Calculated outward shift of the neighbours, maximum shift of a host atom and maximum gap near the Fermi level of point defects in crystals that contain boron

This table holds 10 point defects in crystals that contain boron. Its columns give the outward shift of the neighbours, maximum shift of a host atom and maximum gap near the Fermi level. All values came from PBEsol calculations in VASP.

| crystal | crystal structure | defect | mean outward shift of neighbours (Å) | max. shift of a host atom (Å) | max. gap near the Fermi level (eV) |
|---|---|---|---|---|---|
| AlInB4N6 | Cm | B vacancy (site 2 of 4), cell of 35 atoms | 0.27 | 0.639 | 0.979 |
| Sc3Al3GaIn4BN12 | P3 | N vacancy (site 1 of 8), cell of 23 atoms | 0.51 | 0.511 | 0.667 |
| Al3GaB2N6 | Cm | Ga-on-B antisite (site 1 of 2), cell of 36 atoms | 0.26 | 0.269 | 3.798 |
| AlBN2 | R3m | Al-on-B antisite, cell of 28 atoms | 0.22 | 0.215 | 2.951 |
| AlInBN3 | Cm | N vacancy (site 5 of 6), cell of 35 atoms | 0.01 | 0.211 | 0.325 |
| Al2InB5N8 | I-4m2 | Al-on-B antisite (4-fold site), cell of 32 atoms | 0.19 | 0.199 | 2.990 |
| B6As | R-3m | As vacancy, cell of 55 atoms | 0.01 | 0.165 | 0.973 |
| GaBO3 | R-3c | Ga vacancy, cell of 39 atoms | 0.13 | 0.144 | 4.235 |
| Mg3B2O6 | Pnnm | B vacancy, cell of 43 atoms | −0.03 | 0.143 | 3.856 |
| BP | zinc blende | B-on-P antisite, cell of 54 atoms | −0.13 | 0.134 | 0.931 |

Maximum shift of a host atom and outward shift of the neighbours tended to rise together. A larger maximum shift of a host atom usually came with a larger outward shift of the neighbours. An exception appeared with the N vacancy in AlInBN3. Its maximum shift of a host atom of 0.211 Å exceeded the 0.144 Å of the Ga vacancy in GaBO3. Its outward shift of the neighbours of 0.01 Å was nonetheless smaller than that of the Ga vacancy in GaBO3, which was 0.13 Å. Of all the crystals, the B vacancy in AlInB4N6 reached the largest maximum shift of a host atom: 0.639 Å. The B-on-P antisite in BP had the smallest maximum shift of a host atom: 0.134 Å. The mean maximum shift of a host atom was 0.390 Å for the 4 crystals that contain indium. It was 0.178 Å for all other crystals.